# Calculated values of minimum direct gaps for crystals of space group I-42d

For 10 crystals of space group I-42d, the minimum direct gaps were calculated with PBEsol using GPAW, and the results are given in the table. Prior to these calculations, the structures were relaxed with PBE. The column of mean atomic masses is given by the formula of each crystal rather than by the calculations.

```
crystal	minimum direct gap (eV)	mean atomic mass (u)
Si2GeN4	3.19	26.4
ZnBeS2	3.19	34.6
ZnBeO2	2.55	26.6
Ge2SiN4	2.44	32.8
ZnBeSe2	2.27	58.1
AgBS2	2.10	45.7
Cd2SiO4	1.49	45.3
LiInTe2	1.31	94.2
MgCdTe2	1.31	98.0
Si2PbN4	1.00	45.6
```

Along the series ZnBeO2 2.55 eV, ZnBeS2 3.19 eV, ZnBeSe2 2.27 eV, in which one element is replaced by the next member of its group, the minimum direct gap does not change monotonically. Across the table, a larger minimum direct gap mostly coincides with a lower mean atomic mass.

An exception to this tendency is provided by ZnBeSe2 and Cd2SiO4: ZnBeSe2 has the larger minimum direct gap of the two (2.27 eV against 1.49 eV), yet its mean atomic mass (58.1 u) is higher than that of Cd2SiO4 (45.3 u). Averaged over the 3 crystals that contain beryllium, the minimum direct gap is 2.67 eV. For the other crystals, the average is 1.83 eV.